Results for point defects in crystals that contain cadmium: gap between filled and empty levels and maximum shift of a host atom

For 9 point defects in crystals that contain cadmium, the gap between filled and empty levels and maximum shift of a host atom were calculated with PBEsol in Quantum ESPRESSO. The results are given in the following table.

```
crystal	crystal structure	defect	gap between filled and empty levels (eV)	max. shift of a host atom (Å)
Cd3SeS2	P31m	S vacancy (site 2 of 2), cell of 35 atoms	1.4	0.627
MgZn2CdO4	P3m1	Mg-on-Zn antisite (site 2 of 2), cell of 32 atoms	0.5	0.025
CdS	rock salt	Li interstitial, cell of 33 atoms	0.0	0.265
Sc2CdO4	spinel	Sc vacancy, cell of 27 atoms	0.0	0.282
Zn4CdTeSe4	R3m	Li interstitial, cell of 31 atoms	0.0	0.187
Cd6TeS5	P3m1	Li interstitial, cell of 37 atoms	0.0	0.188
CdTe	wurtzite	Cu interstitial, cell of 37 atoms	0.0	0.076
ZrCdN2	R-3m	Cd-on-Zr antisite, cell of 28 atoms	0.0	0.161
CaCdO2	P-4m2	Li interstitial, cell of 33 atoms	0.0	0.339
```

The largest maximum shift of a host atom in the table belongs to the S vacancy in Cd3SeS2 (0.627 Å). The smallest belongs to the Mg-on-Zn antisite in MgZn2CdO4 (0.025 Å). The maximum shift of a host atom and the gap between filled and empty levels of these crystals do not appear to be related in any clear way. Averaged over the 3 crystals that contain sulfur, the maximum shift of a host atom is 0.360 Å. For the others, the average is 0.178 Å.